# Calculated values of band gap and effective electron mass for crystals that contain bromine

For 7 crystals that contain bromine, the band gap and effective electron mass were calculated with MS2, using VASP 6.6.1, and are given in the following table. The geometries on which these values rest were obtained by relaxation with PBEsol. The mean atomic mass is determined by the formula alone and requires no calculation.

| crystal | structure | mean atomic mass (u) | band gap (eV) | electron mass (mₑ) |
|---|---|---|---|---|
| RbAuI2Br | P-1 | 123 | 0.30 | 0.119 |
| Rb2Au2IBr5 | P1 | 109 | 0.39 | 0.146 |
| AgBi2S3Br | P2_1/m | 100 | 0.79 | 0.303 |
| Cs4Pb4Br11Cl | Pm | 114 | 3.13 | 0.723 |
| CsPbBrCl2 | Pmn2_1 | 98 | 3.34 | 0.823 |
| Cs4Pb4BrCl11 | Pm | 92 | 3.43 | 0.856 |
| YTlBr4 | Cmmm | 102 | 3.14 | 0.863 |

A larger effective electron mass goes, as a rule, with a larger band gap. The tendency does not hold for YTlBr4 and CsPbBrCl2. With an effective electron mass of 0.863 mₑ, YTlBr4 exceeds CsPbBrCl2 (0.823 mₑ), but the band gap of YTlBr4, 3.14 eV, is smaller than that of CsPbBrCl2, 3.34 eV. The effective electron mass ranges from 0.119 mₑ for RbAuI2Br to 0.863 mₑ for YTlBr4.